Density, transverse speed of sound, longitudinal speed of sound and elastic constant C13 of crystals that contain antimony

For 11 crystals that contain antimony the calculated density, transverse speed of sound, longitudinal speed of sound and elastic constant C13 are given below. The calculations used PET-OMat-S and were run in UPET 0.3.1.

```
crystal,structure,density (g/cm³),transverse speed of sound (km/s),longitudinal speed of sound (km/s),C13 (GPa)
NiPdBiSb,P3m1,10.11,1.7,3.55,78.0
B6Sb5As,P3m1,5.87,3.8,6.04,34.7
WMoSb2,P-6m2,10.80,2.6,4.75,128.2
AlBSb2,R3m,4.83,2.8,4.78,35.9
Hf3Nb3SnSb,R3,10.81,1.9,4.04,108.7
Ga2SbAs,P-4m2,5.19,2.5,4.28,35.9
LiMn2NiSb2,R3m,6.39,2.2,4.13,42.2
AlFe2SbO6,R3,5.52,3.8,7.09,105.3
Ga7Sb4P3,R3m,4.88,2.6,4.42,25.6
Cr2BiSb,P-6m2,8.29,2.1,3.76,54.0
Al3Sb2As,I-4m2,3.96,2.8,4.91,39.0
```

Of all entries, WMoSb2 shows the highest elastic constant C13 (128.2 GPa) and Ga7Sb4P3 the lowest (25.6 GPa). On the whole, the elastic constant C13 rises with the density: where the density is higher, the elastic constant C13 is mostly higher too. For B6Sb5As and Al3Sb2As the order is different: B6Sb5As has the higher density (5.87 g/cm³ versus 3.96 g/cm³), while its elastic constant C13 (34.7 GPa) is lower than that of Al3Sb2As (39.0 GPa). The 3 crystals that contain arsenic have a mean elastic constant C13 of 36.5 GPa, the others one of 72.2 GPa.